The table below lists the outward shift of the neighbours and maximum shift of a host atom of 12 molybdenum vacancies, as calculated with r2SCAN+D3(BJ) in VASP.

| crystal | crystal structure | defect | mean outward shift of neighbours (Å) | max. shift of a host atom (Å) |
|---|---|---|---|---|
| Mo4Se7S | P3m1 | Mo vacancy (site 2 of 4), cell of 35 atoms | 0.003 | 0.024 |
| WMo3Se8 | P-6m2 | Mo vacancy (site 1 of 2), cell of 35 atoms | 0.012 | 0.030 |
| MoSeS | P-3m1 | Mo vacancy (next to 6 Se), cell of 35 atoms | -0.027 | 0.039 |
| WMoS4 | P-6m2 | Mo vacancy, cell of 23 atoms | 0.003 | 0.043 |
| NbMo3Se8 | Pmm2 | Mo vacancy (site 3 of 3), cell of 23 atoms | 0.001 | 0.054 |
| TaMoS4 | P-6m2 | Mo vacancy, cell of 23 atoms | 0.059 | 0.077 |
| Mo4SeS7 | P3m1 | Mo vacancy (site 4 of 4), cell of 35 atoms | 0.071 | 0.102 |
| Ta2Mo2Se7S | P3m1 | Mo vacancy (site 1 of 2), cell of 35 atoms | 0.060 | 0.106 |
| Mo2TeSeS2 | P3m1 | Mo vacancy (next to 3 S and 3 Se), cell of 23 atoms | 0.003 | 0.125 |
| Mo2Se3S | Imm2 | Mo vacancy (next to 2 S and 4 Se), cell of 23 atoms | -0.048 | 0.165 |
| Mo2TeS3 | P3m1 | Mo vacancy (next to 3 S and 3 Te), cell of 23 atoms | -0.045 | 0.175 |
| WMo3Se4S4 | P3m1 | Mo vacancy (site 3 of 3), cell of 35 atoms | 0.039 | 0.197 |

The outward shift of the neighbours and the maximum shift of a host atom of these crystals do not appear to be related in any clear way. No crystal in the table exceeds the Mo vacancy in WMo3Se4S4 in maximum shift of a host atom, which reaches 0.197 Å there, and none falls below the Mo vacancy in Mo4Se7S, at 0.024 Å.